This table contains calculated values of transverse speed of sound, volume per atom and longitudinal speed of sound for 7 crystals of two elements. The calculations used rev-vdW-DF2 and were carried out in VASP.

| crystal | structure | transverse speed of sound (km/s) | volume per atom (Å³) | longitudinal speed of sound (km/s) |
|---|---|---|---|---|
| CdSe | zinc blende | 1.6 | 29.1 | 3.5 |
| TiZn3 | Cu3Au type | 2.6 | 14.8 | 4.9 |
| SiSe2 | I-42d | 2.0 | 25.6 | 3.4 |
| GeSe | NiAs type | 2.4 | 22.9 | 4.2 |
| ScN | rock salt | 6.2 | 11.3 | 9.9 |
| ZnS | P6_222 | 3.0 | 17.9 | 5.4 |
| ZnO | P4_2/mnm | 2.5 | 12.7 | 5.6 |

Of all entries, CdSe has the largest volume per atom, 29.1 Å³, and ScN the smallest, 11.3 Å³. On the whole, volume per atom decreases as longitudinal speed of sound increases. Entries with a higher longitudinal speed of sound mostly show a smaller volume per atom.

The tendency does not hold for CdSe compared with SiSe2. Although the longitudinal speed of sound of CdSe is higher (3.5 km/s against 3.4 km/s), its volume per atom, 29.1 Å³, is larger than the 25.6 Å³ of SiSe2. Splitting the table into the 3 crystals that contain selenium and the remainder gives mean volumes per atom of 25.9 Å³ and 14.2 Å³, respectively.